# Results for crystals of space group Cm that contain nitrogen: mean nearest-neighbour distances

For 19 crystals of space group Cm that contain nitrogen, the mean nearest-neighbour distances come from calculations with PET-OMat-S in UPET 0.3.1. The table collects them. Unlike the other columns, the mean atomic mass was not calculated. It is taken from the formula.

```
crystal	mean nearest-neighbour distance (Å)	mean atomic mass (u)
Al2GaN3	1.9110	28
YGaIn2N4	2.0857	56
Al2GaBN4	1.7461	24
Sc4InB2N7	1.8680	30
Sc2GaInN4	2.1765	41
Ga4AsN3	2.0457	49
Y3AlInN5	2.1568	48
Al4Ga4PN7	1.9382	32
Zr7HfC5N3	2.3134	57
TiCrCN	2.0644	31
Ga2InN3	1.9953	49
ScAl2Ga2InN6	1.9611	36
TiN	2.0392	31
Ga3InAsN3	2.0742	55
Sc3Ga2InN6	2.1973	39
Sc2In3BN6	1.9865	44
Al2In6SbN7	2.1133	60
Sc2AlInN4	2.1704	36
Al2B2PN3	1.6177	19
```

In general, a larger mean nearest-neighbour distance goes with a higher mean atomic mass. Sc3Ga2InN6 and Ga3InAsN3 go against this. Sc3Ga2InN6 has a larger mean nearest-neighbour distance (2.1973 Å against 2.0742 Å), yet its mean atomic mass is lower (39 u against 55 u).

Likewise, Sc2AlInN4 and Ga4AsN3 run against the tendency. For Sc2AlInN4, the mean nearest-neighbour distance is 2.1704 Å and the mean atomic mass is 36 u. For Ga4AsN3, the values are 2.0457 Å and 49 u. So Sc2AlInN4 has the larger mean nearest-neighbour distance but the lower mean atomic mass. Zr7HfC5N3 has the largest mean nearest-neighbour distance in the table, 2.3134 Å. Al2B2PN3 has the smallest, 1.6177 Å.

Calculations of this kind do not tell us whether each crystal can be made. Some of them exist only on paper.